**Niobium-doped crystals: computed maximum gap near the Fermi level, distance to the site's neighbours and change in volume per atom**

We calculated the maximum gap near the Fermi level, distance to the site's neighbours and change in volume per atom of 14 niobium-doped crystals. The method was PBEsol, and the program was Quantum ESPRESSO 7.5. The results are in the table.

| crystal | crystal structure | defect | max. gap near the Fermi level (eV) | mean distance to neighbours (Å) | change in volume (%) |
|---|---|---|---|---|---|
| HfWO5 | Cc | Nb-doped, cell of 28 atoms | 2.39 | 2.02 | 0.347 |
| HfTiO4 | P2_12_12 | Nb-doped, cell of 24 atoms | 2.90 | 2.01 | 1.885 |
| HfO2 | P4_2/nmc | Nb-doped, −2% biaxial strain in the (001) plane, cell of 24 atoms | 3.38 | 2.00 | −0.440 |
| Zr3HfO8 | Amm2 | Nb-doped, cell of 24 atoms | 3.45 | 2.00 | −0.792 |
| Sr2ZrTiO6 | I4/m | Nb-doped, cell of 40 atoms | 2.60 | 2.00 | −0.698 |
| BaSnO3 | cubic perovskite | Nb-doped, cell of 35 atoms | 1.35 | 1.99 | 1.336 |
| ZrTiO4 | I-4m2 | Nb-doped, −1% biaxial strain in the (001) plane, cell of 30 atoms | 2.75 | 1.99 | 1.051 |
| Li2ZrWO6 | R3 | Nb-doped, cell of 40 atoms | 3.10 | 1.99 | 0.674 |
| Sr2HfTiO6 | I4/m | Nb-doped, cell of 40 atoms | 2.93 | 1.98 | 1.250 |
| Li2HfMoO6 | R3 | Nb-doped, cell of 40 atoms | 2.52 | 1.98 | 0.875 |
| ZrHfTi2O8 | Pm | Nb-doped, cell of 24 atoms | 3.35 | 1.95 | 1.716 |
| WMoO6 | P4mm | Nb-doped, cell of 32 atoms | 0.48 | 1.93 | 1.168 |
| WO3 | P4/nmm | Nb-doped, −1% biaxial strain in the (001) plane, cell of 32 atoms | 0.85 | 1.91 | 0.561 |
| CaSiSnO5 | C2/c | Nb-doped, cell of 32 atoms | 3.00 | 1.85 | 4.484 |

Knowing the maximum gap near the Fermi level did not help to predict the distance to the site's neighbours here. The two were not clearly related. Among the crystals that contain tungsten, 4 in all, the maximum gap near the Fermi level averaged 1.71 eV. The remaining crystals averaged 2.82 eV.